Density, minimum direct gap and mean nearest-neighbour distance of crystals that contain zinc

Table 1 lists the density, minimum direct gap and mean nearest-neighbour distance of 14 crystals that contain zinc, calculated at the PW91 level with GPAW.

| crystal | density (g/cm³) | minimum direct gap (eV) | mean nearest-neighbour distance (Å) |
|---|---|---|---|
| Zn3CdO4 (Amm2) | 5.571 | 0.4 | 2.00 |
| ZnCdTe2 (P-4m2) | 5.553 | 0.7 | 2.73 |
| ZnCd3Te4 (P3m1) | 5.552 | 0.6 | 2.78 |
| ZnTe (wurtzite) | 5.479 | 1.1 | 2.67 |
| MgZnO2 (R-3m) | 5.142 | 2.8 | 2.13 |
| Zn3CdSe4 (Amm2) | 4.946 | 0.9 | 2.49 |
| ZnCd2SeS2 (P3m1) | 4.794 | 0.6 | 2.50 |
| LiZnN (half-Heusler) | 4.792 | 0.5 | 2.13 |
| SrZnF4 (P4/mmm) | 4.664 | 4.1 | 2.31 |
| ZnHgSiS4 (I-4) | 4.287 | 2.0 | 2.24 |
| MgZnO2 (I-42d) | 4.147 | 2.0 | 1.99 |
| Mg3ZnO4 (P-6m2) | 3.675 | 2.7 | 2.03 |
| ZrZnF6 (Fm-3m) | 3.365 | 6.4 | 2.02 |
| ZnAl2S4 (spinel) | 3.207 | 2.5 | 2.37 |

A higher density mostly goes together with a smaller minimum direct gap. Exceptions do occur. ZnTe has a higher density than LiZnN (5.479 g/cm³ against 4.792 g/cm³), yet its minimum direct gap is larger (1.1 eV against 0.5 eV). The 3 crystals that contain tellurium have a mean density of 5.528 g/cm³, compared with 4.417 g/cm³ for the rest.